Data brief: lattice parameter a and bulk modulus of crystals with the zinc-blende structure

Using PET-OMat-S+D3(BJ) in UPET, the lattice parameter a and bulk modulus were calculated for 13 crystals with the zinc-blende structure, and the results are tabulated below.

| crystal | a (Å) | bulk modulus (GPa) |
|---|---|---|
| BP | 4.50 | 160 |
| MgO | 4.58 | 120 |
| GaAs | 5.69 | 66 |
| ZnSe | 5.66 | 63 |
| MgS | 5.63 | 60 |
| CdS | 5.86 | 58 |
| InAs | 6.12 | 54 |
| AlSb | 6.15 | 54 |
| GaSb | 6.13 | 49 |
| HgTe | 6.55 | 41 |
| InSb | 6.55 | 39 |
| CdTe | 6.53 | 38 |
| CsF | 6.59 | 16 |

The lattice parameter a and the bulk modulus broadly run in opposite directions: crystals with a larger lattice parameter a generally have a lower bulk modulus. For GaAs and MgS the order is different: GaAs has the larger lattice parameter a (5.69 Å versus 5.63 Å), while its bulk modulus (66 GPa) is higher than that of MgS (60 GPa).

Values of bulk modulus range from 16 GPa for CsF to 160 GPa for BP. Along the series AlSb 54 GPa, GaSb 49 GPa, InSb 39 GPa, where one element moves down its group, the bulk modulus falls at every step.